### Volume per atom, band gap and density of crystals that contain potassium

We calculate the volume per atom, band gap and density of 13 crystals that contain potassium with LDA, using SIESTA 5.4.2, and collect the results below. The calculations do not produce the mean atomic mass. The formula determines it.

| crystal | structure | volume per atom (Å³) | band gap (eV) | mean atomic mass (u) | density (g/cm³) |
|---|---|---|---|---|---|
| KIn6Au4 | P-6m2 | 22.07 | 0.0 | 138 | 10.37 |
| K2ZnHgAs2 | P-6m2 | 26.40 | 0.0 | 82 | 5.18 |
| Cs5KCl6 | C2/m | 30.44 | 5.2 | 76 | 4.17 |
| KCuAs | P6_3/mmc | 23.00 | 0.0 | 59 | 4.27 |
| KNaLi2Te2 | Pccm | 25.52 | 2.4 | 55 | 3.59 |
| KTaO3 | Cmmm | 12.85 | 2.0 | 54 | 6.93 |
| KGaSeO | Pmm2 | 21.56 | 0.0 | 51 | 3.92 |
| KYS2 | R-3m | 24.18 | 2.0 | 48 | 3.30 |
| CsK3Ag4F12 | P422 | 15.47 | 0.0 | 45 | 4.88 |
| K2TaNbO6 | R3m | 12.36 | 1.7 | 45 | 6.02 |
| KNaTaNbO6 | Pmmm | 12.19 | 1.7 | 43 | 5.88 |
| KScNb2O6 | I-42m | 11.71 | 0.0 | 37 | 5.19 |
| K2MgF4 | I4/mmm | 13.89 | 6.7 | 25 | 3.05 |

A higher mean atomic mass usually goes with a larger volume per atom in this set. Compare KIn6Au4 and KNaLi2Te2. The mean atomic mass of KIn6Au4 is higher, 138 u against 55 u, yet its volume per atom of 22.07 Å³ is smaller than the 25.52 Å³ of KNaLi2Te2. For the 3 crystals that contain niobium, the volume per atom averages 12.09 Å³. The rest average 21.54 Å³. At 30.44 Å³, the volume per atom of Cs5KCl6 is the largest in the set. KScNb2O6 has the smallest, 11.71 Å³.